## Calculated bulk modulus and lattice parameter a for crystals of the CsCl type that contain iron

The values in the table are computed ones: the bulk modulus and lattice parameter a of 7 crystals of the CsCl type that contain iron, from PBEsol runs in Quantum ESPRESSO.

```
crystal  bulk modulus (GPa)  a (Å)
FeCo                  222.7   2.80
FeSi                  260.3   2.73
VFe                   229.2   2.84
AlFe                  191.1   2.85
TiFe                  210.6   2.92
CrFe                  254.0   2.79
FeRh                  226.3   2.97
```

The lattice parameter a spans the range from 2.73 Å for FeSi to 2.97 Å for FeRh. The lattice parameter a and the bulk modulus broadly run against each other here. Where the lattice parameter a is larger, the bulk modulus is mostly lower. An example that breaks the trend is FeRh, which has a larger lattice parameter a than AlFe (2.97 Å and 2.85 Å) but a bulk modulus that is higher (226.3 GPa and 191.1 GPa).